**Volume per atom and band gap of crystals that contain rubidium: Calculated Values**

This table covers 15 crystals that contain rubidium. Their volume per atom and band gap come from PBEsol calculations run in GPAW 26.7.0. Of the quantities shown, the mean atomic mass is the one set by the formula alone. Band gaps calculated with PBEsol are usually smaller than measured ones. Whether every one of these crystals can be made is not settled by such calculations. Some are known only on paper.

| crystal | structure | volume per atom (Å³) | band gap (eV) | mean atomic mass (u) |
|---|---|---|---|---|
| Rb4PBr | P-6m2 | 36.42 | 0.0 | 75.5 |
| RbCuO | I4/mmm | 21.39 | 1.1 | 55.0 |
| CsRbHfI6 | F-43m | 42.10 | 2.0 | 128.7 |
| Rb2HfCl6 | Fm-3m | 28.38 | 4.0 | 62.5 |
| RbCu3S2 | C2/m | 18.07 | 0.4 | 56.7 |
| Rb2PdCl6 | Fm-3m | 26.24 | 1.1 | 54.5 |
| Rb2SeBr6 | Fm-3m | 31.91 | 1.6 | 81.0 |
| RbKAu2 | Heusler | 30.90 | 0.0 | 129.6 |
| Rb2CrTlF6 | Fm-3m | 18.10 | 2.1 | 54.1 |
| RbK2BiF6 | Fm-3m | 22.71 | 4.1 | 48.7 |
| Rb2SnF6 | Fm-3m | 18.58 | 5.7 | 44.8 |
| RbI3 | I4/mmm | 40.79 | 0.0 | 116.5 |
| CsRbPt3S4 | Fmm2 | 25.64 | 1.4 | 103.5 |
| RbYCdN2 | P222 | 23.90 | 0.3 | 63.0 |
| RbI | rock salt | 48.61 | 3.8 | 106.2 |

At 48.61 Å³, the volume per atom of RbI is the largest in the set, and at 18.07 Å³, that of RbCu3S2 is the smallest. The volume per atom and the mean atomic mass mostly rise together across the table. Compare RbK2BiF6 with RbCu3S2: the volume per atom is 22.71 Å³ against 18.07 Å³, while the mean atomic mass is 48.7 u against 56.7 u, so RbK2BiF6 has the lower mean atomic mass despite the larger volume per atom.